## Effective electron mass and minimum optical phonon frequency of crystals that contain rubidium

For 6 crystals that contain rubidium, we calculate the effective electron mass and minimum optical phonon frequency with AM05, running the calculations in SIESTA 5.4.2, and collect the results in the table below.

```
crystal      structure  electron mass (mₑ)  min. optical phonon at Γ (cm⁻¹)
RbZn2BH2O3         R32               0.639                             22.7
RbIO4            F-43m               0.617                            -85.9
RbZn2BCl2O3        R32               0.491                             41.1
RbZn2BBr2O3        R32               0.438                             32.3
RbMg4As2P       P4/mmm               0.360                             34.3
RbCaIBr2          Pmma               0.341                            -30.3
```

No crystal here has an effective electron mass above that of RbZn2BH2O3, 0.639 mₑ, and none falls below that of RbCaIBr2, 0.341 mₑ. We find no obvious pattern linking the minimum optical phonon frequency to the effective electron mass across the table. In this table, a negative phonon frequency stands for an imaginary one. An imaginary frequency tells us that the structure is not stable in this form.